Calculated band gap and maximum atomic spin moment of single layers

All values in the table were calculated with SCAN in VASP 6.6.1 and give the band gap and maximum atomic spin moment of 8 single layers. The calculations use structures previously relaxed with PBEsol.

| crystal | band gap (eV) | max. spin moment of an atom (μB) |
|---|---|---|
| MnNi2Cl6 | 1.94 | 4.5 |
| CrI3 | 1.75 | 3.1 |
| CrBr3 | 2.62 | 3.0 |
| CrCl3 | 3.03 | 2.9 |
| CdNi2Cl6 | 2.69 | 1.6 |
| NiCl2 | 2.50 | 1.6 |
| NiBr2 | 1.97 | 1.5 |
| NiI2 | 1.30 | 1.4 |

MnNi2Cl6 has the largest maximum atomic spin moment in the table (4.5 μB), and NiI2 has the smallest maximum atomic spin moment (1.4 μB). For these crystals, maximum atomic spin moment and band gap are not clearly related.